Crystals that contain aluminium: minimum direct gap, elastic constant C12 and Poisson's ratio

Calculated values of minimum direct gap, elastic constant C12 and Poisson's ratio for 13 crystals that contain aluminium follow. Method: PBEsol, program: unnamed code.

```
crystal,structure,minimum direct gap (eV),C12 (GPa),Poisson's ratio
YSc2AlN4,I4/mmm,0.3,91.93,0.217
Al2GaB3P6,P3m1,0.7,49.65,0.231
AlInO3,R3c,2.4,155.44,0.264
Y3AlN4,R-3m,1.1,131.44,0.267
Al3Ga2InP6,P3m1,1.1,55.52,0.275
AlGaInN3,P3m1,0.8,105.30,0.291
Al3CuAs2Se2,P-4m2,0.9,34.03,0.300
ScAl2InN4,P-42m,2.6,140.23,0.320
AlAgS2,P3m1,1.9,52.45,0.322
LaYAl2O6,P-3m1,3.7,130.43,0.332
LiAl2AgSe4,I-4,2.0,38.84,0.337
Mg2AlAgS4,I-42m,2.5,58.11,0.363
AlAg2BS4,I-4,2.2,76.61,0.376
```

The minimum direct gap and the Poisson's ratio tend to increase together across the table. AlInO3 and Al3CuAs2Se2 go against this: AlInO3 has the larger minimum direct gap (2.4 eV against 0.9 eV), yet its Poisson's ratio is lower, 0.264 against 0.300. Likewise, ScAl2InN4 has a larger minimum direct gap than LiAl2AgSe4, with 2.6 eV against 2.0 eV, but a lower Poisson's ratio, with 0.320 against 0.337.